This table holds calculated mean nearest-neighbour distance and band gap for 9 crystals that contain scandium. The calculations were done in the unnamed code at the PBEsol level.

```
crystal     structure  mean nearest-neighbour distance (Å)  band gap (eV)
ScNbC2           R-3m                                 2.24            0.0
ScIrAs          P-62m                                 2.58            0.0
Sc2GaN3          P3m1                                 2.08            0.8
YScTa2O8           C2                                 1.95            3.8
ScTaO4           P2/c                                 1.95            4.1
Sc3B5As4P4         Pm                                 2.08            0.0
ScInO3         Pmn2_1                                 2.15            2.3
Sc3AlN4          C2/m                                 2.16            0.2
ScZrAg3Hg3         Pm                                 2.90            0.0
```

Compare ScInO3 and Sc3AlN4. Their mean nearest-neighbour distance is close (2.15 Å against 2.16 Å), their band gap is not (2.3 eV against 0.2 eV). As a rule, the band gap is smaller where the mean nearest-neighbour distance is larger, though the rule is not strict. One exception is Sc3AlN4. Its mean nearest-neighbour distance is larger than that of Sc3B5As4P4 (2.16 Å against 2.08 Å), and still its band gap, at 0.2 eV, is larger than that of Sc3B5As4P4, at 0.0 eV.